**Worked example: the work function and mean nearest-neighbour distance of films with (010) faces**

In this example we consider 12 films with (010) faces. For each of them the work function and mean nearest-neighbour distance were calculated at the LDA level using GPAW, and the results are collected in the following table.

```
crystal        crystal structure                    film  work function (eV)  mean nearest-neighbour distance (Å)
Nb2S5(010)                  Pmmn                  22.6 Å                5.63                                 2.25
NiPdSi2(010)              Pmn2_1                  10.7 Å                4.95                                 2.31
Ga2InAs3(010)               Imm2                   6.1 Å                5.17                                 2.46
AuSe(010)                   C2/m                   7.5 Å                5.34                                 2.50
CuW(010)                    Cmme                   8.2 Å                4.82                                 2.51
TiSiGe(010)                    –  8 Å, Ge at the surface                4.69                                 2.52
W3Si4Ge2(010)               C2/m                   6.8 Å                4.59                                 2.52
CaHfSi2(010)                Amm2                  10.0 Å                3.82                                 2.59
WMo2(010)                   Cmmm                   6.6 Å                5.06                                 2.63
HfTiGe2(010)                Amm2                   3.8 Å                4.28                                 2.64
LiMg2Sn(010)                  Cm                   6.7 Å                4.19                                 2.89
CaSn(010)                   Cmcm                  22.6 Å                2.75                                 3.03
```

In most cases, a crystal whose work function is larger has a mean nearest-neighbour distance that is smaller. The trend does not hold for WMo2(010) and TiSiGe(010). Although the work function of WMo2(010) is larger (5.06 eV compared with 4.69 eV), its mean nearest-neighbour distance of 2.63 Å is larger than the 2.52 Å of TiSiGe(010). The work function ranges from 2.75 eV for CaSn(010) to 5.63 eV for Nb2S5(010).